Using HSE06 in VASP, the minimum direct gaps were calculated for 15 crystals of space group I-4m2, and the results are tabulated below. Each structure had first been relaxed with PBE. The mean atomic mass column follows directly from each formula and was not calculated.

```
crystal     mean atomic mass (u)  minimum direct gap (eV)
Cd2HgTe3                     135                     0.78
CdPb4Se5                     134                     1.33
MgHg2Te2Se                   127                     0.74
Al3Ga2Sb5                     83                     1.19
Ga2InAsP2                     65                     1.40
Al3Ga2As5                     60                     1.82
Zn4CdS5                       53                     2.87
TaAlO4                        45                     3.95
Al3As2P                       44                     2.56
Al3As2N                       41                     0.88
TiSnO4                        38                     4.21
ZrGeO4                        38                     4.80
Al3Ga2P5                      38                     2.34
Zr2SiGeO8                     34                     6.59
TaAlSi2O8                     33                     5.92
```

The largest minimum direct gap belongs to Zr2SiGeO8 and the smallest minimum direct gap to MgHg2Te2Se. On the whole, the mean atomic mass falls as the minimum direct gap rises. For Al3Ga2As5 and Al3As2N the order is different: Al3Ga2As5 has the larger minimum direct gap (1.82 eV versus 0.88 eV), while its mean atomic mass (60 u) is higher than that of Al3As2N (41 u).